We calculate the outward shift of the neighbours, defect formation energy and density of states near the Fermi level of 11 titanium vacancies in crystals that contain nitrogen with r2SCAN, using the unnamed plane-wave code, and collect the results in the table below.

```
crystal      crystal structure                                                                                defect  mean outward shift of neighbours (Å)  defect formation energy (eV)  DOS within 0.4 eV of the Fermi level (states/eV per atom)
Hf2Ti2NbN5                 R3m                                            Ti vacancy (site 2 of 2), cell of 39 atoms                                  0.07                           2.5                                                      0.344
ZrHfTiN3                  P3m1                                                          Ti vacancy, cell of 23 atoms                                  0.10                           2.9                                                      0.285
HfTi3CN3                   R3m  Ti vacancy (site 1 of 3), +4.5% biaxial strain in the (0001) plane, cell of 31 atoms                                  0.11                           3.1                                                      0.295
HfTi2N3                  P-3m1                                                          Ti vacancy, cell of 23 atoms                                  0.09                           3.1                                                      0.326
ZrTiN2                    R-3m                                                          Ti vacancy, cell of 31 atoms                                  0.10                           3.5                                                      0.326
Hf2Ti3CN4                 R-3m                                            Ti vacancy (site 2 of 2), cell of 39 atoms                                  0.09                           3.5                                                      0.346
ZrTi7N4                   Amm2                                            Ti vacancy (site 3 of 4), cell of 23 atoms                                  0.08                           3.9                                                      0.572
HfTi7N4                   Amm2                                            Ti vacancy (site 3 of 4), cell of 23 atoms                                  0.04                           4.0                                                      0.549
ZrHf2TiC2N2             P4/mmm                                                          Ti vacancy, cell of 31 atoms                                  0.15                           4.1                                                      0.189
Hf3Ti3C2N4                  Cm                                    Ti vacancy (next to 3 C and 3 N), cell of 35 atoms                                  0.11                           4.8                                                      0.242
Ti2CN                     R-3m                                                          Ti vacancy, cell of 27 atoms                                  0.09                           5.8                                                      0.208
```

Of all crystals listed, the Ti vacancy in ZrHf2TiC2N2 shows the largest outward shift of the neighbours, at 0.15 Å, while the Ti vacancy in HfTi7N4 shows the smallest, at 0.04 Å. The outward shift of the neighbours and the density of states near the Fermi level run in opposite directions, with a larger outward shift of the neighbours generally going with a lower density of states near the Fermi level. The Ti vacancy in HfTi3CN3 departs from this trend: its outward shift of the neighbours is larger than that of the Ti vacancy in Ti2CN (0.11 Å against 0.09 Å), yet its density of states near the Fermi level is higher (0.295 states/eV per atom against 0.208 states/eV per atom). For the 5 crystals that contain carbon, we find a mean outward shift of the neighbours of 0.11 Å. The remaining crystals average 0.08 Å.

We consider neutral defects only, and the energies assume atoms exchanged with the pure elements.